For 8 crystals of space group Cmcm, the table gives the band gaps as calculated with rSCAN in GPAW. All structures come from a prior relaxation with PBE. The mean atomic mass is not a calculated result. It follows from the formula.

| crystal | mean atomic mass (u) | band gap (eV) |
|---|---|---|
| CsYCdTe3 | 119.5 | 1.93 |
| CsYCdTe2Se | 111.4 | 1.95 |
| CsYCdSe3 | 95.2 | 2.57 |
| K2AgAs | 65.2 | 1.40 |
| K2AgP | 54.3 | 1.44 |
| CdSeO4 | 42.6 | 2.28 |
| CdSO4 | 34.7 | 3.47 |
| CaC2 | 21.4 | 0.00 |

Sorting by mean atomic mass does not bring the band gap values into any clear order. The 5 crystals that contain cadmium have a mean band gap of 2.44 eV, the others one of 0.95 eV.